The table below lists the density of states near the Fermi level and defect formation energy of 16 point defects in crystals that contain cobalt, all calculated with PBEsol in GPAW 26.7.0.

| crystal | crystal structure | defect | DOS within 0.4 eV of the Fermi level (states/eV per atom) | defect formation energy (eV) |
|---|---|---|---|---|
| CoP3 | Im-3 | Co vacancy, cell of 31 atoms | 0.211 | 5.101 |
| ZrCo2Si2 | I4/mmm | Si-on-Zr antisite, cell of 25 atoms | 0.606 | 4.410 |
| HfCo2Si2 | I4/mmm | Si vacancy, cell of 24 atoms | 0.685 | 3.434 |
| AlCo | CsCl type | Al vacancy, cell of 31 atoms | 0.427 | 3.385 |
| CoSi2 | R-3m | Si interstitial, −2.25% biaxial strain in the (111) plane, cell of 25 atoms | 0.216 | 2.684 |
| Co3NiSi8 | R-3m | Co vacancy (site 1 of 2), cell of 35 atoms | 0.245 | 2.555 |
| TaNbCo6 | P-6m2 | Co vacancy (site 1 of 2), cell of 23 atoms | 1.125 | 2.114 |
| TaCo2Ru | P4/mmm | Ru-on-Ta antisite, cell of 32 atoms | 1.081 | 1.744 |
| V3Co | Pm-3n | V-on-Co antisite, cell of 32 atoms | 0.984 | 1.262 |
| CoWSi4 | P4/mmm | W interstitial, cell of 25 atoms | 0.377 | 0.838 |
| Al4CoCu | P4/mmm | Cu vacancy, cell of 23 atoms | 0.459 | 0.764 |
| MnGa2Co | I4/mmm | Ga-on-Mn antisite, cell of 32 atoms | 0.646 | 0.697 |
| CoNiSi4 | R-3m | Ni interstitial, cell of 25 atoms | 0.206 | 0.605 |
| HfAl8Co4 | I4/mmm | Co-on-Al antisite (next to 6 Al and 4 Co), cell of 26 atoms | 0.727 | 0.427 |
| Fe3Co3O8 | R-3m | Fe-on-Co antisite (6-fold site), cell of 28 atoms | 0.755 | -0.182 |
| CoNi3Si8 | Pmmm | Co-on-Ni antisite (site 1 of 2), cell of 24 atoms | 0.167 | -0.607 |

The density of states near the Fermi level ranges from 0.167 states/eV per atom for the Co-on-Ni antisite in CoNi3Si8 up to 1.125 states/eV per atom for the Co vacancy in TaNbCo6. Sorting the crystals by density of states near the Fermi level leaves the defect formation energy scattered, so within this table the two are not clearly related. Among the crystals, 3 contain nickel. Their mean density of states near the Fermi level is 0.206 states/eV per atom, against 0.638 states/eV per atom for the others.

In what follows the defects are neutral, and the energies assume that atoms are exchanged with the pure elements.